**Minimum direct gap and ionisation energy of films with (100) faces that contain tellurium**

For 9 films with (100) faces that contain tellurium we calculated the minimum direct gap and ionisation energy with PBE in SIESTA 5.4.2, and the table collects those values.

```
crystal        crystal structure    film  minimum direct gap (eV)  ionisation energy (eV)
MgCd4Te5(100)               Imm2   9.3 Å                     1.73                    5.43
Zn4CdTe5(100)              I-4m2   4.4 Å                     2.39                    5.32
Ga2Te5(100)                 I4/m  11.8 Å                     0.99                    5.16
Cd4HgTe5(100)               Imm2   7.0 Å                     1.49                    5.12
Pb4TeS3(100)                C2/m   7.1 Å                     0.52                    5.06
InTe(100)                 I4/mcm  12.9 Å                     0.46                    4.85
Pd2TeSe3(100)               P2_1  18.2 Å                     0.50                    4.71
Sc2GeTe4(100)              I-4m2   8.9 Å                     0.67                    4.68
LiHgTe(100)                 Pnma   7.8 Å                     0.90                    4.31
```

The ionisation energy spans from 4.31 eV for LiHgTe(100) up to 5.43 eV for MgCd4Te5(100). Now compare minimum direct gap with ionisation energy: crystals with a larger minimum direct gap mostly have a higher ionisation energy too. Against the trend, LiHgTe(100) has a larger minimum direct gap than InTe(100), 0.90 eV against 0.46 eV, and an ionisation energy that is lower, 4.31 eV against 4.85 eV. The 3 crystals that contain cadmium have a mean ionisation energy of 5.29 eV, and the rest have one of 4.79 eV.